Crystals that contain oxygen, calculated band gaps

The band gaps of 8 crystals that contain oxygen were calculated with G0W0@PBEsol, using VASP, and are given in the table. The input structures are PBE relaxed structures. Mean atomic mass is not a calculated result. It follows from the formula.

| crystal | mean atomic mass (u) | band gap (eV) |
|---|---|---|
| Ba2LaNbO6 (C2/m) | 60.25 | 4.521 |
| SrSnO3 (P4/mbm) | 50.87 | 2.743 |
| BaTiO3 (Amm2) | 46.64 | 4.096 |
| CaSnO3 (cubic perovskite) | 41.36 | 2.956 |
| ZnO (wurtzite) | 40.69 | 1.880 |
| ZrGeO4 (Cmmm) | 37.98 | 2.928 |
| MgZn3O4 (Cm) | 35.56 | 2.734 |
| Li7InO4 (C2/m) | 18.95 | 1.667 |

Crystals with a larger band gap mostly have a higher mean atomic mass, with some exceptions. One exception: the band gap of CaSnO3 is larger than that of SrSnO3, 2.956 eV against 2.743 eV, yet its mean atomic mass, 41.36 u, is lower than 50.87 u. Ba2LaNbO6 has the largest band gap at 4.521 eV. Li7InO4 has the smallest band gap at 1.667 eV.